For 12 crystals that contain yttrium, the volume per atom and density were calculated with MACE-MPA-0 using MACE 0.3.16, and the values are given below. The mean atomic mass in the table is not a result of the calculations but follows from the formula.

```json
[
  {"crystal": "YTaCu2Si4", "structure": "P4mm", "mean atomic mass (u)": 64, "volume per atom (Å³)": 15.843, "density (g/cm³)": 6.67},
  {"crystal": "YGa3N4", "structure": "Cm", "mean atomic mass (u)": 44, "volume per atom (Å³)": 13.246, "density (g/cm³)": 5.55},
  {"crystal": "Y2CoO4", "structure": "I4/mmm", "mean atomic mass (u)": 43, "volume per atom (Å³)": 12.297, "density (g/cm³)": 5.80},
  {"crystal": "YRuBi", "structure": "half-Heusler", "mean atomic mass (u)": 133, "volume per atom (Å³)": 24.740, "density (g/cm³)": 8.93},
  {"crystal": "YSc8InN10", "structure": "P-1", "mean atomic mass (u)": 35, "volume per atom (Å³)": 11.952, "density (g/cm³)": 4.89},
  {"crystal": "NaYZr2O6", "structure": "Amm2", "mean atomic mass (u)": 39, "volume per atom (Å³)": 14.561, "density (g/cm³)": 4.45},
  {"crystal": "YSc3O6", "structure": "Pmn2_1", "mean atomic mass (u)": 32, "volume per atom (Å³)": 11.550, "density (g/cm³)": 4.60},
  {"crystal": "YNiSb", "structure": "half-Heusler", "mean atomic mass (u)": 90, "volume per atom (Å³)": 21.631, "density (g/cm³)": 6.89},
  {"crystal": "YAgSi", "structure": "P-62m", "mean atomic mass (u)": 75, "volume per atom (Å³)": 20.249, "density (g/cm³)": 6.15},
  {"crystal": "YScO3", "structure": "Pmn2_1", "mean atomic mass (u)": 36, "volume per atom (Å³)": 12.020, "density (g/cm³)": 5.02},
  {"crystal": "YInGeSe4", "structure": "I-4m2", "mean atomic mass (u)": 85, "volume per atom (Å³)": 25.937, "density (g/cm³)": 5.42},
  {"crystal": "YFe2B2", "structure": "I4/mmm", "mean atomic mass (u)": 44, "volume per atom (Å³)": 12.417, "density (g/cm³)": 5.94}
]
```

- Of all entries, YInGeSe4 has the largest volume per atom, at 25.937 Å³, while YSc3O6 has the smallest, at 11.550 Å³.
- A tendency is seen for the volume per atom to rise with the mean atomic mass: a higher mean atomic mass mostly goes with a larger volume per atom.
- An exception is found in YFe2B2 and NaYZr2O6: the mean atomic mass of YFe2B2 is higher (44 u against 39 u), yet its volume per atom is smaller (12.417 Å³ against 14.561 Å³).
- The mean volume per atom is 11.841 Å³ for the 3 crystals that contain scandium and 17.880 Å³ for all others.

Some of these crystals exist only on paper, and calculations of this kind do not show whether all of them can be made.